Fermi velocity and formation energy of crystals of three elements

The table below lists Fermi velocity and formation energy for 10 crystals of three elements. These are calculated values, obtained with PBEsol using Quantum ESPRESSO.

```
crystal            mean Fermi velocity (×10⁵ m/s)  formation energy (eV/atom)
MgAlAg2 (Heusler)                            13.1                      -0.210
VGaSe2 (R-3m)                                 4.4                      -0.477
MnZnSe2 (P-3m1)                               3.2                      -0.339
CsIrS2 (R-3m)                                 2.8                      -0.421
Cd2SeS (R-3m)                                 3.3                      -0.496
Ni2NF (P-4m2)                                 1.7                      -0.455
NiPdGe2 (P4mm)                                6.6                      -0.325
TaW2Mo (P2/m)                                 7.7                      -0.089
BaNiIr2 (R3m)                                 1.1                      -0.058
Cd2SeO (R-3m)                                 3.5                      -0.620
```

Of all the entries, BaNiIr2 comes out with the highest formation energy (-0.058 eV/atom) and Cd2SeO with the lowest (-0.620 eV/atom). The formation energy does not say much about the Fermi velocity here. The two do not follow any clear pattern. Splitting the table helps here: the 4 crystals that contain selenium average -0.483 eV/atom in formation energy, the others -0.260 eV/atom.